For 16 point defects in crystals that contain tin, the following table gives the maximum shift of a host atom and defect formation energy. All values were calculated with PET-OMat-S, using UPET 0.3.1.

| crystal | crystal structure | defect | max. shift of a host atom (Å) | defect formation energy (eV) |
|---|---|---|---|---|
| SiGeSn2O8 | I-4 | Sn vacancy (8-fold site), cell of 23 atoms | 0.4 | 10.4 |
| SnPbB2O6 | R-3 | B vacancy, cell of 39 atoms | 0.4 | 9.7 |
| SiSnC2 | P6_3mc | Si interstitial, cell of 33 atoms | 1.2 | 6.2 |
| HfSn2Se2S4 | – | Sn vacancy (next to 3 S and 3 Se), sheet, cell of 26 atoms | 2.3 | 2.4 |
| GeSn2C | P-4m2 | Sn interstitial, cell of 33 atoms | 1.7 | 2.1 |
| SiSn9 | R3m | Sn vacancy (site 5 of 9), cell of 29 atoms | 0.7 | 1.3 |
| Si8Ge5Sn | R3m | H interstitial, cell of 43 atoms | 0.3 | 1.2 |
| Si7Sn2C | Cm | Sn vacancy (site 2 of 2), cell of 29 atoms | 1.3 | 1.2 |
| SiGe2Sn3N8 | Pm | Sn-on-Ge antisite (site 2 of 2), cell of 28 atoms | 0.2 | 1.2 |
| SrSnP | P4/nmm | P vacancy, cell of 23 atoms | 0.3 | 1.0 |
| Cu2ZnSnS4 | I-4 | Cu vacancy (site 2 of 2), cell of 31 atoms | 0.1 | 0.6 |
| Si11Sn | P-4m2 | Sn-on-Si antisite (site 1 of 6), cell of 24 atoms | 0.2 | 0.6 |
| Si2GeSnC2 | P3m1 | Sn-on-C antisite (next to 3 Si and 1 Sn), cell of 24 atoms | 0.4 | 0.6 |
| PtSn2 | fluorite | Pt vacancy, cell of 23 atoms | 0.1 | 0.5 |
| Si3Ge2Sn | P3m1 | Ge-on-Si antisite (next to 1 Ge and 3 Sn), cell of 24 atoms | 0.0 | -0.1 |
| Si5GeSn2 | R3m | Si-on-Sn antisite (site 2 of 4), cell of 48 atoms | 0.2 | -0.4 |

Crystals with a larger maximum shift of a host atom mostly have a higher defect formation energy as well. The tendency has exceptions. One is the Sn interstitial in GeSn2C, which has a larger maximum shift of a host atom than the Sn vacancy in SiGeSn2O8 (1.7 Å against 0.4 Å) but a defect formation energy of 2.1 eV, lower than the 10.4 eV of the Sn vacancy in SiGeSn2O8. A similar departure is seen with the Sn vacancy in Si7Sn2C and the B vacancy in SnPbB2O6. The maximum shift of a host atom of the Sn vacancy in Si7Sn2C is larger than that of the B vacancy in SnPbB2O6, 1.3 Å against 0.4 Å, but its defect formation energy, 1.2 eV, is lower than that of the B vacancy in SnPbB2O6, which is 9.7 eV. Looking down the column for defect formation energy, we find the highest value for the Sn vacancy in SiGeSn2O8 (10.4 eV) and the lowest for the Si-on-Sn antisite in Si5GeSn2 (-0.4 eV).

The defect energies are for neutral defects, with atoms exchanged with the pure elements.